Calculated with LAK in VASP, the formation energy, mean nearest-neighbour distance and minimum direct gap of 12 crystals that contain tin are collected in the table below.

| crystal | formation energy (eV/atom) | mean nearest-neighbour distance (Å) | minimum direct gap (eV) |
|---|---|---|---|
| BaHf2SnO6 (P4/mmm) | −3.226 | 2.26 | 3.52 |
| HfTiSn2O8 (C2/m) | −2.828 | 2.02 | 2.69 |
| CsSnF3 (R3c) | −2.791 | 2.29 | 4.02 |
| BaSnB2O6 (R-3) | −2.696 | 1.58 | 4.87 |
| ZrHfSn2O6 (P4/mmm) | −2.628 | 2.25 | 2.33 |
| Na2WSnO6 (R-3) | −2.241 | 2.02 | 3.60 |
| MgSn2O5 (Cmcm) | −2.238 | 2.02 | 2.93 |
| TiSnPb2O6 (Imm2) | −2.209 | 2.07 | 3.19 |
| SnO2 (fluorite) | −1.705 | 2.21 | 2.39 |
| CsRbSn2Br6 (P4/mmm) | −1.445 | 3.17 | 1.04 |
| TiPtSn (half-Heusler) | −0.881 | 2.71 | 1.67 |
| SiSn (wurtzite) | 0.203 | 2.64 | 0.74 |

Formation energy ranges from −3.226 eV/atom for BaHf2SnO6 to 0.203 eV/atom for SiSn. Minimum direct gap and formation energy tend to move in opposite directions here: a higher formation energy mostly comes with a smaller minimum direct gap. Against the tendency, Na2WSnO6 has a higher formation energy than HfTiSn2O8 (−2.241 eV/atom against −2.828 eV/atom) and still a minimum direct gap that is larger, 3.60 eV against 2.69 eV. Similarly, the formation energy of BaSnB2O6 (−2.696 eV/atom) is higher than that of BaHf2SnO6 (−3.226 eV/atom), and yet the minimum direct gap of BaSnB2O6, 4.87 eV, is larger than the 3.52 eV of BaHf2SnO6.